Lattice parameter a and effective hole mass calculated for crystals of space group I-42d that contain tellurium

What follows is a table of 6 crystals of space group I-42d that contain tellurium. The lattice parameter a and effective hole mass given for each were calculated in GPAW 26.7.0 with LDA.

```
crystal,a (Å),hole mass (mₑ)
NaGaTe2,7.07,0.340
LiInTe2,6.32,0.343
LiAlTe2,6.25,0.401
LiGaTe2,6.22,0.323
GaCuTe2,5.91,0.105
CuBTe2,5.56,0.215
```

Of all the crystals in the table, NaGaTe2 has the largest lattice parameter a, 7.07 Å, and CuBTe2 the smallest, 5.56 Å. As a broad tendency, the crystals with the larger effective hole mass are also those with the larger lattice parameter a, but the tendency admits exceptions. The tendency does not hold for LiAlTe2 and NaGaTe2. Here the crystal with the larger effective hole mass, LiAlTe2 (0.401 mₑ against 0.340 mₑ), has the smaller lattice parameter a: 6.25 Å against 7.07 Å. Along the series LiAlTe2 6.25 Å, LiGaTe2 6.22 Å, LiInTe2 6.32 Å, in which a single element moves down its group, the lattice parameter a does not change monotonically.